## Maximum atomic spin moment and maximum gap near the Fermi level of point defects in crystals that contain silicon

The table below gives maximum atomic spin moment and maximum gap near the Fermi level for 8 point defects in crystals that contain silicon. All values were obtained from HISS calculations carried out in the unnamed plane-wave code. All structures used here were relaxed beforehand with r2SCAN.

```
crystal,crystal structure,defect,max. spin moment of an atom (μB),max. gap near the Fermi level (eV)
SiC,P6_3mc,"Cr-doped, cell of 48 atoms",2.00,2.89
SiGe3Sn2N8,R3m,"Ge vacancy, cell of 27 atoms",0.66,0.68
Si3N4,P31c,"Zn-doped, cell of 28 atoms",0.59,4.69
MgSiN2,Pna2_1,"B-doped, cell of 32 atoms",0.46,4.74
SrSiO3,C2/c,"B-doped, cell of 30 atoms",0.38,3.84
SiO2,P3_221,"Bi-doped, cell of 27 atoms",0.34,4.42
YSiTe3,–,"Y vacancy, sheet, cell of 39 atoms",0.29,1.23
SiBiTe3,–,"Si-on-Bi antisite, sheet, cell of 30 atoms",0.18,0.94
```

Within this table, the maximum atomic spin moment and the maximum gap near the Fermi level show no clear relation.